## Crystals of space group Cmmm: net spin moments per atom

Listed below are the net spin moments per atom of 14 crystals of space group Cmmm, as calculated with PBEsol in Quantum ESPRESSO 7.5. These calculations start from structures that had already been relaxed with PBE. Mean atomic masses are derived from the formulas and do not come from the calculations.

| crystal | mean atomic mass (u) | net moment per atom (μB) |
|---|---|---|
| Co2PtRh | 104.0 | 1.2 |
| FeCoPd2 | 81.9 | 1.4 |
| FeCo2Ni | 58.1 | 1.7 |
| Fe5Ni3 | 56.9 | 1.9 |
| FeCoPt2 | 126.2 | 1.4 |
| VWO4 | 49.8 | 0.4 |
| Fe2NiPt | 91.4 | 1.6 |
| TaCrSe4 | 91.5 | 0.5 |
| CoNi2Pd | 70.7 | 0.9 |
| V2S5 | 37.5 | 0.1 |
| HfVO4 | 48.9 | 0.2 |
| NbV2MoO8 | 34.9 | 0.3 |
| TaCrO4 | 49.5 | 0.5 |
| TaNb2VO8 | 45.5 | 0.3 |

At the top end of the net spin moment per atom range stands Fe5Ni3 with 1.9 μB. The bottom end is V2S5 with 0.1 μB. Crystals with a higher mean atomic mass mostly have a larger net spin moment per atom as well, though the rule does not hold for every pair. Not every pair follows this. Co2PtRh has a higher mean atomic mass than Fe5Ni3, 104.0 u against 56.9 u, yet its net spin moment per atom is smaller: 1.2 μB against 1.9 μB. In the comparison of TaCrSe4 with FeCo2Ni, the tendency breaks down as well. The mean atomic mass is higher for TaCrSe4 (91.5 u) than for FeCo2Ni (58.1 u), but the net spin moment per atom of TaCrSe4, 0.5 μB, is smaller than the 1.7 μB found for FeCo2Ni. Similar mean atomic mass (91.4 u for Fe2NiPt, 91.5 u for TaCrSe4) goes here with a clearly different net spin moment per atom (1.6 μB and 0.5 μB). Averaged over the 5 crystals that contain iron, the net spin moment per atom is 1.6 μB, against 0.5 μB for the rest.